# Lattice parameter a and lattice parameter b in a set of crystals of space group C222 that contain arsenic

Here are 11 crystals of space group C222 that contain arsenic. The columns show lattice parameter a and lattice parameter b. These are calculated values. The method is GFN1-xTB, and the program is tblite.

| crystal | a (Å) | b (Å) |
|---|---|---|
| In6SbAsP4 | 6.061 | 18.231 |
| AlGaIn4As2P4 | 5.868 | 17.397 |
| AlGa5As6 | 5.743 | 17.211 |
| Ga2InAs3 | 5.837 | 17.193 |
| Al2Ga3InAs6 | 5.709 | 17.099 |
| GaAlAs2 | 5.664 | 17.041 |
| Al2Ga4As5P | 5.690 | 16.988 |
| Al4GaInAs6 | 5.693 | 16.726 |
| Al3As2P | 5.564 | 16.685 |
| Al3AsP2 | 5.557 | 16.665 |
| B6SbAsP4 | 4.686 | 14.034 |

- There is a trend here. Where the lattice parameter a is larger, the lattice parameter b is mostly larger as well.
- Al4GaInAs6 and GaAlAs2 break this trend. Al4GaInAs6 has the larger lattice parameter a of the two, 5.693 Å against 5.664 Å. Yet its lattice parameter b is smaller: 16.726 Å against 17.041 Å.
- The mean lattice parameter a is 5.834 Å for the 5 crystals that contain indium. It is 5.484 Å for the remaining ones.
- In6SbAsP4 has the largest lattice parameter a in the table, at 6.061 Å. B6SbAsP4 has the smallest, at 4.686 Å.